Calculations with mBJ, run in VASP 6.6.1, provide the band gaps of the 12 crystals of space group C2 that contain oxygen below. The geometries rest on a prior relaxation with PBEsol, a different method from the one used for the values. The calculations do not produce the mean atomic mass. The formula alone determines it.

```
crystal     mean atomic mass (u)  band gap (eV)
Mg3Zn2HgO6                 41.69            2.4
Y2TaNbO8                   48.30            4.4
TiGe2O6                    32.12            5.4
Pb2CO6                     58.04            1.0
SnC2O6                     26.53            4.6
SiGeSn2O8                  38.84            4.8
SiGe3O8                    31.16            6.0
Na2TaNbO6                  41.58            4.8
CO2                        14.67            9.7
LaLuSi2O7                  43.82            5.0
ZnSi2SnO7                  32.02            4.7
Mg3ZnHg2O6                 52.96            1.7
```

The band gap ranges from 1.0 eV for Pb2CO6 to 9.7 eV for CO2. In most pairs of crystals, the one with the larger band gap has the lower mean atomic mass. Compared with SnC2O6, LaLuSi2O7 has a larger band gap (5.0 eV against 4.6 eV) and still a mean atomic mass that is higher (43.82 u against 26.53 u). The 3 crystals that contain zinc have a mean band gap of 2.9 eV, the others a mean of 5.1 eV.